### Formation energy, mean nearest-neighbour distance and density for a set of crystals of space group P3m1

Each row is one of 18 crystals of space group P3m1. The columns give the formation energy, mean nearest-neighbour distance and density. These were calculated in VASP with PBE.

```
crystal,formation energy (eV/atom),mean nearest-neighbour distance (Å),density (g/cm³)
GaIn5Sb6,-0.11,2.8263,5.36
HgPd5,0.04,2.7972,12.44
BaAl2SiPb,-0.15,2.7709,5.05
MgZn2Te3,-0.58,2.7014,4.77
CaAlCdSi2,-0.12,2.6859,3.45
AlCo5Ag6,0.25,2.6393,9.00
MgZn2Te2Se,-0.65,2.6288,4.68
GaCu,0.03,2.6035,7.55
Ag4Au2BrCl5,-0.28,2.5909,5.34
SiGe5Sn2,0.07,2.5223,4.94
Mg7ZnS8,-1.34,2.4301,2.25
Ga6Sb2P3N,-0.12,2.3477,4.80
ZrTiMoN3,-1.17,2.1743,7.24
CrMo7N8,-0.43,2.1168,8.74
AlIn5N6,-0.08,2.1090,6.25
Si5Ge3SnC3,0.39,2.0823,4.25
In5BN6,0.22,2.0296,6.37
Zn2HgO3,-0.97,2.0251,7.45
```

There is no clear link between the mean nearest-neighbour distance and the density here. For AlCo5Ag6, the mean nearest-neighbour distance is 2.6393 Å and the density is 9.00 g/cm³. For MgZn2Te2Se, they are 2.6288 Å and 4.68 g/cm³. So the mean nearest-neighbour distance matches closely, but the density clearly differs.